# Calculated band gaps across crystals of two elements

For 7 crystals of two elements, the band gaps listed here were calculated with rVV10, using VASP. Only the mean atomic mass was not calculated, since it follows directly from the formula.

| crystal | structure | band gap (eV) | mean atomic mass (u) |
|---|---|---|---|
| SnI2 | CdI2 type | 1.544 | 124.17 |
| TiTe2 | CdI2 type | 0.000 | 101.02 |
| SiS2 | CdI2 type | 1.306 | 30.74 |
| PbO | Pbcm | 1.842 | 111.60 |
| HfS2 | CdI2 type | 0.997 | 80.87 |
| HfTe2 | CdI2 type | 0.000 | 144.56 |
| ZrTe2 | CdI2 type | 0.000 | 115.47 |

On average, the band gap is 0.000 eV for the 3 crystals that contain tellurium, against 1.422 eV for the rest. Across these crystals, the band gap does not follow the mean atomic mass in any evident way.